A table of outward shift of the neighbours and maximum shift of a host atom for point defects in crystals that contain yttrium

The table below lists the outward shift of the neighbours and maximum shift of a host atom of 9 point defects in crystals that contain yttrium, all calculated with SevenNet-0 in SevenNet 0.13.0.

| crystal | crystal structure | defect | mean outward shift of neighbours (Å) | max. shift of a host atom (Å) |
|---|---|---|---|---|
| YHg | CsCl type | Y vacancy, cell of 31 atoms | −0.023 | 0.05 |
| YScInN3 | P3m1 | Sc-on-In antisite, cell of 24 atoms | −0.040 | 0.06 |
| SmY | P-6m2 | Y vacancy (site 1 of 2), cell of 31 atoms | −0.030 | 0.07 |
| Y2ScInN4 | R3m | N vacancy (next to 6 Y), cell of 31 atoms | 0.081 | 0.09 |
| YSc3O6 | R3 | Y-on-Sc antisite (site 3 of 3), cell of 40 atoms | 0.086 | 0.10 |
| YGa5Co | P4/mmm | Ga-on-Y antisite, cell of 28 atoms | −0.080 | 0.13 |
| Ba2YNbO6 | Fm-3m | Ba vacancy, cell of 29 atoms | 0.092 | 0.14 |
| Ba2YTi3O8 | P4/mmm | Ti vacancy (5-fold site), cell of 27 atoms | 0.179 | 0.22 |
| YScCo4B4 | P4/mmm | Y-on-Co antisite, cell of 40 atoms | 0.362 | 0.66 |

There is a general tendency for the maximum shift of a host atom to be larger in crystals whose outward shift of the neighbours is larger, even if not every pair follows it. The Y vacancy in YHg and the Ga-on-Y antisite in YGa5Co go against this tendency. The Y vacancy in YHg has the larger outward shift of the neighbours (−0.023 Å against −0.080 Å), yet its maximum shift of a host atom is smaller: 0.05 Å against 0.13 Å. The maximum shift of a host atom is largest for the Y-on-Co antisite in YScCo4B4, at 0.66 Å, and smallest for the Y vacancy in YHg, at 0.05 Å.